The volume per atom and density given below for 10 crystals that contain tantalum were obtained from PBE+D3(BJ) calculations performed with VASP 6.6.1. We note that the mean atomic mass follows from the composition and was not computed.

```
crystal      structure  volume per atom (Å³)  density (g/cm³)  mean atomic mass (u)
TaWTe4              Cm                  24.8            9.756                145.86
TaO2               R3m                  12.4            9.479                 70.98
TaW3Se8           Pmm2                  20.2            9.368                113.69
TaWSeS3           P3m1                  18.7            7.984                 89.99
TaW3SeS7          P3m1                  18.0            7.948                 86.32
TaMo3Te3Se5         Pm                  21.7            7.931                103.87
Ta2PIN2             Pc                  19.3            7.853                 91.30
Ta2WMoS8          P3m1                  18.1            6.874                 74.85
Ta3MoS8             Cm                  18.3            6.775                 74.61
YTaSe6              Pm                  22.8            6.768                 92.96
```

As a rule, though not in every case, the volume per atom is larger for crystals whose mean atomic mass is higher. A comparison of TaW3Se8 and YTaSe6 runs against this tendency. TaW3Se8 has the higher mean atomic mass of the two (113.69 u against 92.96 u), while its volume per atom (20.2 Å³) is smaller than that of YTaSe6 (22.8 Å³). The volume per atom ranges from 12.4 Å³ for TaO2 to 24.8 Å³ for TaWTe4.